The table lists the distance to the site's neighbours, change in volume per atom and substitution energy of 19 gold-doped crystals. All values were calculated with PBEsol in the unnamed plane-wave code.

| crystal | crystal structure | defect | mean distance to neighbours (Å) | change in volume (%) | substitution energy (eV) |
|---|---|---|---|---|---|
| Nb3Ir | Pm-3n | Au-doped, cell of 32 atoms | 2.900 | 0.45 | 1.2 |
| Ag | fcc | Au-doped, cell of 27 atoms | 2.872 | 0.11 | −0.2 |
| Pd | fcc | Au-doped, cell of 27 atoms | 2.757 | 0.62 | −0.2 |
| PdPtSi2 | Pmc2_1 | Au-doped, cell of 32 atoms | 2.698 | 0.80 | 1.7 |
| ZnTe | wurtzite | Au-doped, cell of 36 atoms | 2.682 | 0.14 | 1.3 |
| Co3IrSi4 | R3 | Au-doped, cell of 32 atoms | 2.629 | 1.07 | 2.6 |
| Al2Ni3Cu3 | P-4m2 | Au-doped, cell of 32 atoms | 2.595 | 2.12 | 0.5 |
| CuPd | CsCl type | Au-doped, cell of 32 atoms | 2.593 | 0.51 | −0.2 |
| CuAgHgSiSe4 | I-4 | Au-doped, cell of 32 atoms | 2.588 | −1.00 | 0.8 |
| MoP2 | Cmc2_1 | Au-doped, cell of 36 atoms | 2.582 | 1.60 | 4.0 |
| Cu2ZnSnSe4 | I-42m | Au-doped, cell of 32 atoms | 2.549 | 1.50 | 0.7 |
| GaCuSe2 | I-42d | Au-doped, cell of 40 atoms | 2.547 | 1.20 | 0.7 |
| LiNbO3 | R3c | Au-doped, cell of 40 atoms | 2.522 | 2.80 | 5.5 |
| TaIrSi | Pnma | Au-doped, cell of 24 atoms | 2.483 | 0.82 | 2.1 |
| ZnS | R3m | Au-doped, cell of 30 atoms | 2.427 | 0.75 | 2.7 |
| ZnGeN2 | Pna2_1 | Au-doped, cell of 32 atoms | 2.223 | 1.89 | 4.1 |
| In2O3 | R-3c | Au-doped, cell of 30 atoms | 2.214 | 0.33 | 5.4 |
| Si3N4 | P31c | Au-doped, cell of 28 atoms | 2.067 | 2.88 | 9.5 |
| ZrO2 | P4_2/nmc | Au-doped, cell of 48 atoms | 1.999 | 1.99 | 12.1 |

The smallest distance to the site's neighbours belongs to Au-doped ZrO2 (1.999 Å). The largest belongs to Au-doped Nb3Ir (2.900 Å). There is an inverse trend between the substitution energy and the distance to the site's neighbours. Crystals with a higher substitution energy mostly show a smaller distance to the site's neighbours. An exception is Au-doped Nb3Ir. Its substitution energy of 1.2 eV is higher than the −0.2 eV of Au-doped CuPd. Its distance to the site's neighbours of 2.900 Å is larger than the 2.593 Å of Au-doped CuPd. Au-doped Co3IrSi4 and Au-doped GaCuSe2 are another exception. Au-doped Co3IrSi4 has the higher substitution energy, with 2.6 eV against 0.7 eV. Yet its distance to the site's neighbours is larger than that of Au-doped GaCuSe2, with 2.629 Å against 2.547 Å. Crystals that contain oxygen number 3. On average their distance to the site's neighbours is 2.245 Å, against 2.575 Å for the others. All defects are neutral, and their energies refer to exchange of atoms with the pure elements.